## Crystals of space group R3m that contain arsenic: estimated Vickers hardness and minimum optical phonon frequency

We use MACE to calculate, with MACE-MPA-0, the estimated Vickers hardness and minimum optical phonon frequency of 12 crystals of space group R3m that contain arsenic. The table collects the results.

```
crystal      estimated Vickers hardness (GPa)  min. optical phonon at Γ (cm⁻¹)
In7As6P                                   3.2                            23.47
Al2In5As5P2                               3.8                            25.90
In3B2As3P2                                3.5                            26.56
In5As4N                                   3.0                            28.88
Al4Ga3As3P4                               6.1                            41.30
Al2Ga3As3N2                               4.7                            42.95
Ga2In3AsN4                                6.2                            45.62
Al3B2As3P2                                5.5                            49.20
Ga5As2P3                                  6.1                            49.34
AlInAs2                                   3.8                            56.34
B5Sb2AsP2                                 8.8                            58.18
GaBAsP                                    7.2                            97.14
```

Crystals with a higher minimum optical phonon frequency mostly have a higher estimated Vickers hardness as well. The tendency fails for AlInAs2 against Al4Ga3As3P4: the minimum optical phonon frequency of AlInAs2 is higher (56.34 cm⁻¹ versus 41.30 cm⁻¹), and still its estimated Vickers hardness is lower (3.8 GPa versus 6.1 GPa). Calculations of this kind do not tell us whether all of these crystals can be made. Some of them exist only on paper.